## Results for crystals of space group Cmcm: density of states near the Fermi level and formation energy

Below are 10 crystals of space group Cmcm, each with its density of states near the Fermi level and formation energy as calculated with PBE in CP2K 2026.2.

| crystal | DOS within 0.2 eV of the Fermi level (states/eV per atom) | formation energy (eV/atom) |
|---|---|---|
| AgAu2 | 0.29 | -0.05 |
| NiB | 0.31 | -0.23 |
| ZrNi | 0.71 | -0.47 |
| NbB | 0.24 | -0.82 |
| HfGe2 | 0.26 | -0.49 |
| WSiGe | 0.17 | -0.07 |
| HfNi | 0.67 | -0.52 |
| Au2PbSb2 | 0.52 | 0.22 |
| WB | 0.41 | -0.37 |
| ZrSi | 0.28 | -0.95 |

ZrNi has the highest density of states near the Fermi level in the table, at 0.71 states/eV per atom, and WSiGe the lowest, at 0.17 states/eV per atom. Across these crystals, knowing the density of states near the Fermi level tells little about the formation energy.